# Table of sheets that contain tungsten with their minimum direct gap and energy above the bulk

Each row of the table belongs to one of 8 sheets that contain tungsten and shows its minimum direct gap and energy above the bulk, as GPAW calculates them with r2SCAN+D3(BJ).

<table>
<tr><th>crystal</th><th>form</th><th>minimum direct gap (eV)</th><th>energy above the bulk (J/m²)</th></tr>
<tr><td>WTeS</td><td>single layer</td><td>1.691</td><td>0.53</td></tr>
<tr><td>WMo3Se4S4</td><td>2 layers</td><td>1.098</td><td>0.50</td></tr>
<tr><td>WMoSeS3</td><td>3 layers</td><td>0.871</td><td>0.48</td></tr>
<tr><td>W2Se3S</td><td>single layer</td><td>1.746</td><td>0.45</td></tr>
<tr><td>W3Se2S4</td><td>single layer</td><td>1.886</td><td>0.45</td></tr>
<tr><td>W3SeS5</td><td>single layer</td><td>1.926</td><td>0.45</td></tr>
<tr><td>WMo3Se7S</td><td>single layer</td><td>1.577</td><td>0.44</td></tr>
<tr><td>W2SnSe2S4</td><td>2 layers</td><td>0.633</td><td>0.42</td></tr>
</table>

Across the table, the energy above the bulk and the minimum direct gap vary without any evident connection. The smallest minimum direct gap belongs to W2SnSe2S4 (0.633 eV), the largest minimum direct gap to W3SeS5 (1.926 eV).